Here we look at 18 point defects in crystals that contain aluminium. For each one, MACE-MPA-0 calculations in MACE 0.3.16 gave the defect formation energy and maximum shift of a host atom shown in the table.

| crystal | crystal structure | defect | defect formation energy (eV) | max. shift of a host atom (Å) |
|---|---|---|---|---|
| Al2GaN3 | Cmc2_1 | N vacancy (next to 4 Al), cell of 23 atoms | 5.6 | 0.065 |
| GaAlP2 | P-4m2 | P-on-Al antisite, cell of 32 atoms | 2.7 | 0.103 |
| LaYAl2O6 | R32 | La vacancy, cell of 39 atoms | 12.0 | 0.101 |
| TaNbAl2O8 | Pnc2 | Al vacancy (site 2 of 2), cell of 47 atoms | 11.4 | 0.306 |
| Al5Ag2 | R-3m | Ag interstitial, cell of 29 atoms | 2.6 | 0.570 |
| AlBAs2 | P-4m2 | As vacancy, cell of 31 atoms | 2.0 | 0.593 |
| LaAlGe | P-6m2 | Al vacancy, cell of 23 atoms | 0.4 | 0.130 |
| LiAlO2 | P4_12_12 | O interstitial, cell of 33 atoms | 1.4 | 0.864 |
| VAlC2 | R3m | V vacancy, cell of 27 atoms | 5.2 | 0.752 |
| AlGaCu2O4 | P-3m1 | Cu-on-Ga antisite, −1.2% biaxial strain in the (0001) plane, cell of 32 atoms | 3.4 | 0.029 |
| Sc2AlInO6 | R3 | H interstitial, cell of 41 atoms | 0.2 | 0.159 |
| V2AlC | P6_3/mmc | C-on-Al antisite, cell of 32 atoms | 3.9 | 0.164 |
| AlBP2 | Pm | P vacancy (site 4 of 6), cell of 23 atoms | 1.7 | 0.894 |
| Al2AsP | Cm | P-on-As antisite, −3.6% biaxial strain in the (11-20) plane, cell of 36 atoms | -0.5 | 0.074 |
| HfAl2 | P6_3/mmc | Hf-on-Al antisite (site 1 of 2), cell of 36 atoms | 2.2 | 0.076 |
| Al4SiGeS10 | Pmn2_1 | S vacancy (site 4 of 8), cell of 31 atoms | 0.8 | 0.926 |
| Sc7AlN8 | Cmmm | Sc vacancy (site 2 of 3), cell of 31 atoms | 8.2 | 0.184 |
| AlInCu2O4 | R-3m | O vacancy (next to 1 Cu), cell of 31 atoms | 4.3 | 0.351 |

Compare the maximum shift of a host atom and defect formation energy columns: no clear pattern links them. Among these crystals, the P-on-As antisite in Al2AsP has the lowest defect formation energy (-0.5 eV) and the La vacancy in LaYAl2O6 the highest (12.0 eV). The P-on-Al antisite in GaAlP2 and the La vacancy in LaYAl2O6 have nearly the same maximum shift of a host atom (0.103 Å and 0.101 Å), but their defect formation energy differs clearly: 2.7 eV against 12.0 eV.